Crystals that contain germanium: maximum atomic spin moment, density of states near the Fermi level and degree of spin polarisation near the Fermi level

This table gives calculated values of the maximum atomic spin moment, density of states near the Fermi level and degree of spin polarisation near the Fermi level for 6 crystals that contain germanium. The calculations were carried out with LDA in FLEUR MaX-R8.1. Structural relaxation was done separately, with r2SCAN, before the properties were calculated. The mean atomic mass is derived from the composition given by the formula, not from any calculation.

```
crystal   structure  max. spin moment of an atom (μB)  DOS within 0.2 eV of the Fermi level (states/eV per atom)  mean atomic mass (u)  degree of spin polarisation (%)
MnNi4Ge3      Im-3m                             3.072                                                        0.7                  63.4                             18.3
MnCoAuGe      F-43m                             3.494                                                        1.0                  95.9                             44.8
MnCoPtGe      F-43m                             3.402                                                        1.1                  95.4                             50.2
MnCoIrGe      F-43m                             3.205                                                        0.3                  94.7                             59.2
NiRuGe       P4/nmm                             0.220                                                        1.4                  77.5                              9.1
MnCoRhGe      F-43m                             3.249                                                        0.4                  72.4                             46.0
```

- Among the crystals in the table, MnCoAuGe has the largest maximum atomic spin moment, at 3.494 μB, and NiRuGe the smallest, at 0.220 μB.
- A higher mean atomic mass usually goes together with a larger maximum atomic spin moment in this table.
- The comparison of MnCoIrGe with MnCoRhGe runs against this pattern. Although MnCoIrGe has a higher mean atomic mass (94.7 u versus 72.4 u), its maximum atomic spin moment of 3.205 μB is smaller than that of MnCoRhGe (3.249 μB).